This entry collects elastic constant C12, elastic constant C44 and volume per atom of 9 crystals of space group Fm-3m that contain chlorine, each obtained with SevenNet-l3i5 in SevenNet.

| crystal | C12 (GPa) | C44 (GPa) | volume per atom (Å³) |
|---|---|---|---|
| Na6Se2ClO8F | 25.79 | 22.1 | 16.07 |
| Na6Te2ClO8F | 22.03 | 15.3 | 17.81 |
| K2WCl6 | 9.92 | 5.9 | 28.36 |
| HfTiCl6 | 13.41 | 11.4 | 30.18 |
| Rb2WCl6 | 9.44 | 5.4 | 30.18 |
| Cs2MoCl6 | 8.62 | 5.5 | 32.89 |
| Cs2WCl6 | 8.22 | 4.5 | 32.90 |
| Cs2ReCl6 | 7.04 | 4.2 | 33.39 |
| Cs2TaCl6 | 7.59 | 3.6 | 33.75 |

- Among these crystals, the highest elastic constant C12 belongs to Na6Se2ClO8F and the lowest elastic constant C12 to Cs2ReCl6.
- In general, the elastic constant C12 is higher where the elastic constant C44 is higher.
- The tendency does not hold for Cs2MoCl6 and Rb2WCl6. With a higher elastic constant C44 (5.5 GPa against 5.4 GPa), Cs2MoCl6 still has a lower elastic constant C12 (8.62 GPa against 9.44 GPa).
- The 4 crystals that contain caesium have a mean elastic constant C12 of 7.87 GPa, the others one of 16.12 GPa.
- Going down the group in K2WCl6 9.92 GPa, Rb2WCl6 9.44 GPa, Cs2WCl6 8.22 GPa, the elastic constant C12 drops at every step.